The table lists volume per atom, density and band gap for 6 crystals of space group I4_122, calculated at the r2SCAN level with VASP 6.6.1.

```
crystal	volume per atom (Å³)	density (g/cm³)	band gap (eV)
HgAs2	26.12	7.43	0.0
CdAs2	25.46	5.70	0.6
NiCuO2	10.23	6.26	0.0
CdP2	22.42	4.30	1.0
CdBi2	34.97	8.39	0.0
PdPtS2	18.75	8.09	0.2
```

Where the band gap is larger, the density is mostly lower. PdPtS2 and NiCuO2 go against this tendency: PdPtS2 has the larger band gap (0.2 eV against 0.0 eV), yet its density is higher (8.09 g/cm³ against 6.26 g/cm³).